Listed here are 17 crystals that contain sulfur together with their band gap, effective electron mass and effective hole mass, which were obtained from AM05 calculations in SIESTA 5.4.2. All crystal structures were relaxed beforehand with PBEsol. Unlike the other columns, the mean atomic mass comes from the formula alone, not from the calculations.

| crystal | band gap (eV) | mean atomic mass (u) | electron mass (mₑ) | hole mass (mₑ) |
|---|---|---|---|---|
| Zn4TeSe2S (P3m1) | 0.491 | 72.4 | 0.12 | 0.30 |
| Mg3Cd3Se2S4 (Cm) | 0.586 | 58.0 | 0.26 | 0.50 |
| Zn5Te2Se2S (R3m) | 0.615 | 77.2 | 0.11 | 0.26 |
| Mg8Hg4Te7Se4S (P3m1) | 0.623 | 93.2 | 0.08 | 0.21 |
| MgTiSb2S6 (R3) | 0.699 | 50.8 | 1.22 | 0.61 |
| MgTiBi2S6 (R3) | 0.791 | 68.2 | 1.07 | 0.67 |
| Mg8Hg4TeSe4S7 (P3m1) | 0.851 | 69.4 | 0.12 | 0.28 |
| ZnCdHgS3 (Imm2) | 0.885 | 79.1 | 0.10 | 0.24 |
| In4Se5S (P1) | 1.081 | 88.6 | 0.13 | 0.38 |
| In2Se2S (P1) | 1.214 | 83.9 | 0.15 | 0.40 |
| GaBiS3 (P2_1/m) | 1.244 | 75.0 | 0.39 | 1.79 |
| AlBiS3 (P2_1/m) | 1.399 | 66.4 | 0.40 | 0.48 |
| In2SeS2 (Cc) | 1.543 | 74.5 | 0.18 | 0.82 |
| Mg4TeSe2S (P3m1) | 1.560 | 51.9 | 0.22 | 0.52 |
| Zn2SeS (P3m1) | 1.750 | 60.4 | 0.14 | 0.37 |
| SnS2 (I-42d) | 1.923 | 60.9 | 0.33 | 0.60 |
| SiS2 (I-42d) | 2.874 | 30.7 | 0.50 | 1.02 |

Moving to entries with a larger effective electron mass, one usually finds that the effective hole mass is larger as well. An exception is AlBiS3: its effective electron mass (0.40 mₑ) is larger than that of In2SeS2 (0.18 mₑ), yet its effective hole mass, 0.48 mₑ, is smaller than that of In2SeS2 (0.82 mₑ). Averaged over the 10 entries that contain selenium, the effective electron mass is 0.15 mₑ, whereas the remaining crystals average 0.57 mₑ. Of all entries, Mg8Hg4Te7Se4S has the smallest effective electron mass at 0.08 mₑ, whereas MgTiSb2S6 reaches 1.22 mₑ, the largest effective electron mass listed.